Using PBE as implemented in VASP, we computed the surface energy and work function of 11 films with (010) faces. The table below summarizes these values.

```
crystal        crystal structure    film  surface energy (J/m²)  work function (eV)
AuPtSn8(010)                C222  17.6 Å                  0.343                4.02
CaSb2(010)                P2_1/m   4.3 Å                  0.475                4.10
TiIrO4(010)                 Cmmm  13.1 Å                  0.786                5.93
Ga(010)                     Cmce  11.6 Å                  0.806                4.37
FeSb2(010)                  Pnnm   9.8 Å                  0.894                4.67
ZrPtGe2(010)              Pmn2_1  12.5 Å                  1.086                3.78
TaNb2CN2(010)               Imm2   4.4 Å                  1.240                3.27
ZrP2(010)                   Pnma   7.0 Å                  1.362                4.46
MoAs(010)                   Pnma  10.1 Å                  1.546                4.35
NiSi(010)                   Pmmn  14.7 Å                  1.600                4.80
Co4Pd(010)                  Immm   5.3 Å                  2.245                4.64
```

The highest surface energy in the table belongs to Co4Pd(010) (2.245 J/m²), and the lowest belongs to AuPtSn8(010) (0.343 J/m²). Sorting the crystals by work function brings no visible order to their surface energy. With an almost equal work function, 4.67 eV for FeSb2(010) and 4.64 eV for Co4Pd(010), the two crystals still differ clearly in their surface energy: 0.894 J/m² against 2.245 J/m².